We start with 15 crystals of space group Pm that contain sulfur. Their band gaps were calculated with mBJ in VASP, and the table shows the results. Before these calculations, the structures had been relaxed with another method, r2SCAN. The mean atomic mass in the table is not a calculated result. It follows directly from the chemical formula.

```
crystal        band gap (eV)  mean atomic mass (u)
Cd4TeSeS2                1.5                  90.0
ZnCd2HgS4                1.9                  77.4
KNaH2SeS                 4.6                  29.2
Pb4Te2SeS                0.6                 149.4
MgHg3SeS3                1.2                 100.2
Cd10Te8SeS               1.4                 112.8
Mg4Ga2Ag2Se7S            2.8                  64.8
ZnHg3SeS3                1.1                 105.3
Zn4TeSeS2                2.1                  66.5
Mg3Zn2CdS6               3.7                  42.4
Cd2Hg6Te6SeS             0.3                 144.1
Cd4TeSe2S                1.6                  95.9
Cd4SeS3                  2.3                  78.1
Zn2Cd2TeSeS2             1.5                  78.3
KNaH2S2                  5.4                  21.4
```

At one end of the range is KNaH2S2, whose band gap is largest in the table at 5.4 eV, and at the other end is Cd2Hg6Te6SeS, whose band gap is smallest, at 0.3 eV. The band gap runs against the mean atomic mass here. In most pairs of crystals, the one with the higher mean atomic mass has the smaller band gap. One exception is worth pointing out: Cd4TeSe2S has a higher mean atomic mass than Zn2Cd2TeSeS2 (95.9 u against 78.3 u), but its band gap is larger, 1.6 eV compared with 1.5 eV. Averaged over the 12 crystals that contain selenium, the band gap is 1.8 eV. For the remaining crystals the average is 3.7 eV.